The values below are energy above the bulk, mean nearest-neighbour distance and layer spacing of 13 sheets that contain tin, computed with MACE-MPA-0+D3(BJ) as implemented in MACE.

```
crystal         form  energy above the bulk (J/m²)  mean nearest-neighbour distance (Å)  layer spacing (Å)
SnSe2       5 layers                          0.39                               2.7214              6.119
ZnSnTe2     2 layers                          0.38                               2.6971              8.071
Sn3Se5S     4 layers                          0.39                               2.6721              6.044
HfSnSe2S2   2 layers                          0.42                               2.6013              5.839
Sn4SeS7     2 layers                          0.35                               2.5878              5.614
SnS2        5 layers                          0.38                               2.5762              5.716
HfSn4S10    2 layers                          0.37                               2.5669              5.572
HfSn3S8     3 layers                          0.41                               2.5622              5.691
ZnSnSe2     3 layers                          0.41                               2.5528              7.818
TiSn2Se2S4  2 layers                          0.45                               2.5290              5.581
GeSnSe2S2   2 layers                          0.41                               2.5159              5.888
PtSnSe2S2   2 layers                          0.50                               2.4768              5.659
BaSnF4      2 layers                          0.31                               2.3512             10.586
```

The highest energy above the bulk in the table belongs to PtSnSe2S2 (0.50 J/m²), the lowest to BaSnF4 (0.31 J/m²). The data give no sign of a clear connection between energy above the bulk and layer spacing. The 8 crystals that contain selenium have a mean energy above the bulk of 0.41 J/m², the others a mean of 0.37 J/m².